## Effective hole mass and formation energy of crystals that contain oxygen

Tabulated are calculated effective hole mass and formation energy (r2SCAN, GPAW) for 9 crystals that contain oxygen.

```
crystal,hole mass (mₑ),formation energy (eV/atom)
Zn2SiO4 (Pbam),1.2,-2.05
SrAl2SnO6 (I-42m),1.3,-2.66
SiGeO4 (P-42_1m),1.3,-2.29
SnSiO4 (I4_1md),1.4,-2.21
ZrGeO4 (Cmmm),1.7,-2.67
TaNb2AsO10 (Pm),1.7,-2.39
YScTaNbO8 (P2),2.0,-3.46
Si3SnO8 (P3m1),2.2,-2.46
YNbO4 (Cmmm),2.3,-3.31
```

The effective hole mass is largest for YNbO4, at 2.3 mₑ, and smallest for Zn2SiO4, at 1.2 mₑ. Where the effective hole mass is larger, the formation energy is usually lower. One departure: TaNb2AsO10 exceeds SrAl2SnO6 in effective hole mass (1.7 mₑ against 1.3 mₑ), while its formation energy of −2.39 eV/atom is higher than the −2.66 eV/atom of SrAl2SnO6. The 3 crystals that contain niobium have a mean effective hole mass of 2.0 mₑ, against 1.5 mₑ for the rest.